The band gaps shown below were computed for 9 crystals that contain oxygen using PBE in GPAW. The column for mean atomic mass is derived from the chemical formula rather than from the calculations.

| crystal | structure | band gap (eV) | mean atomic mass (u) |
|---|---|---|---|
| HfW3S4O4 | Cmmm | 0.0 | 76.85 |
| NbSnPb2O6 | Fm-3m | 0.0 | 72.20 |
| AlIn2Cu3O6 | C2/m | 0.7 | 45.27 |
| Al2WSnO8 | Cm | 2.0 | 40.38 |
| BaHfSO2 | P4mm | 2.8 | 75.98 |
| Sc2AlBiO6 | R-3 | 2.8 | 42.19 |
| TiCdSi2O7 | C2 | 2.9 | 29.86 |
| HfSi2SnO8 | P2_1 | 3.3 | 40.11 |
| SiP2O7 | P6_3/m | 5.7 | 20.20 |

For the 3 entries that contain silicon, the mean band gap comes to 4.0 eV. The other entries average 1.4 eV. In most cases, a crystal with a larger band gap than another has a lower mean atomic mass. An example of an exception is provided by BaHfSO2 and AlIn2Cu3O6. The band gap is larger for BaHfSO2 (2.8 eV) than for AlIn2Cu3O6 (0.7 eV), but the mean atomic mass is higher for BaHfSO2, at 75.98 u against 45.27 u.